**Calculated electron mean free path at 300 K, electron–phonon coupling constant, Poisson's ratio and shear modulus for crystals that contain vanadium**

We consider 7 crystals that contain vanadium. Their electron mean free path at 300 K, electron–phonon coupling constant, Poisson's ratio and shear modulus were computed in the unnamed code at the PBEsol level and are listed below.

```
crystal,structure,electron mean free path at 300 K (nm),electron–phonon coupling λ,Poisson's ratio,shear modulus (GPa)
Ti2VGe6,C222,9.4,0.26,0.1888,106
Ta3VCN3,P3m1,6.1,0.27,0.2297,224
TaV2,cubic Laves,1.6,0.87,0.4111,40
TiV2N,P4/nmm,3.6,0.47,0.3298,88
TaNbVN3,P-6,14.0,0.19,0.2592,175
V3CN2,Amm2,7.9,0.29,0.2730,159
TiVB2,P4/mmm,12.4,0.30,0.2604,122
```

- On the whole, the electron mean free path at 300 K is shorter where the electron–phonon coupling constant is larger. This is a tendency, not a law.
- Not every pair follows this. TiVB2 has an electron–phonon coupling constant of 0.30, and Ta3VCN3 one of 0.27. The electron mean free path at 300 K of TiVB2 is longer, however, at 12.4 nm compared with 6.1 nm.
- The electron mean free path at 300 K spans a range from 1.6 nm for TaV2 to 14.0 nm for TaNbVN3.